Crystals of space group R3m and their Fermi velocity and volume per atom

The table below lists 15 crystals of space group R3m with their Fermi velocity and volume per atom. All values were calculated with PBEsol in VASP 6.6.1. Whether all of these crystals can be made is not something these calculations answer. Some of them exist only on paper so far.

```
crystal	mean Fermi velocity (×10⁵ m/s)	volume per atom (Å³)
HfTiNO	5.503	10.5
BSbN2	4.974	10.5
HfTiCO	5.442	10.9
RuWN	3.490	11.5
NbVSiN	3.089	12.4
TiWC	2.683	12.4
TiNbAlC	3.273	14.0
NiGeTeS	6.516	18.0
CuPS2	2.698	18.1
NiAgPI	3.366	19.9
CaSiGe	4.311	22.7
InAgPI	5.199	23.8
GaAuTe2	4.441	30.1
BaHfSe2	2.029	33.8
HgSnBi2	5.664	37.7
```

Sorting by volume per atom does not bring any clear order into Fermi velocity for this set. Taking only the 4 crystals that contain nitrogen, the mean volume per atom comes to 11.2 Å³. The rest of the table gives 21.9 Å³.